Maximum gap near the Fermi level and maximum atomic spin moment for a set of point defects in crystals that contain oxygen

Calculations with HSE06 in the unnamed code give the maximum gap near the Fermi level and maximum atomic spin moment for each of the 7 point defects in crystals that contain oxygen in the table.

```
crystal     crystal structure                                      defect  max. gap near the Fermi level (eV)  max. spin moment of an atom (μB)
ThZrTiO6                   Cm                Th vacancy, cell of 35 atoms                                2.12                             0.684
HfO2                   P2_1/c                  Rh-doped, cell of 24 atoms                                2.01                             0.542
BaWO4                  I4_1/a                  Cs-doped, cell of 24 atoms                                5.40                             0.253
Mg2Al3GaO8                 Cm  Al vacancy (4-fold site), cell of 55 atoms                                4.25                             0.704
SrCaO4                     C2                  La-doped, cell of 54 atoms                                3.21                             0.544
ZrO2                   P2_1/c                  Zn-doped, cell of 24 atoms                                3.19                             0.790
TiO2                 I4_1/amd                  Zn-doped, cell of 30 atoms                                3.00                             0.240
```

Of the crystals in the table, Cs-doped BaWO4 has the largest maximum gap near the Fermi level (5.40 eV) and Rh-doped HfO2 has the smallest maximum gap near the Fermi level (2.01 eV). In this table, the maximum atomic spin moment and the maximum gap near the Fermi level show no clear relation to each other.